Here you will find 9 crystals with the spinel structure, each with its elastic constant C11, longitudinal speed of sound and elastic constant C12 as calculated in the unnamed code at the r2SCAN level.

| crystal | C11 (GPa) | longitudinal speed of sound (km/s) | C12 (GPa) |
|---|---|---|---|
| Cd2SnO4 | 191 | 5.376 | 125.20 |
| ZnIn2O4 | 224 | 6.017 | 123.51 |
| Zn2SnO4 | 212 | 6.170 | 155.42 |
| MgIn2O4 | 214 | 6.303 | 114.77 |
| MgRh2O4 | 247 | 6.508 | 159.00 |
| ZnGa2O4 | 271 | 7.130 | 160.88 |
| Mg2SnO4 | 214 | 7.235 | 129.89 |
| Sc2ZnO4 | 247 | 7.870 | 123.59 |
| ZnAl2O4 | 306 | 8.817 | 166.24 |

- As a rule, the longitudinal speed of sound and the elastic constant C11 go up together here, though not in every case.
- Mg2SnO4 and MgRh2O4 go against this: Mg2SnO4 has a longitudinal speed of sound of 7.235 km/s and MgRh2O4 one of 6.508 km/s, but the elastic constant C11 is 214 GPa for Mg2SnO4 and 247 GPa for MgRh2O4, so that of Mg2SnO4 is lower.
- In the series ZnAl2O4 8.817 km/s, ZnGa2O4 7.130 km/s, ZnIn2O4 6.017 km/s, only one element changes, moving down its group, and the longitudinal speed of sound goes down at every step.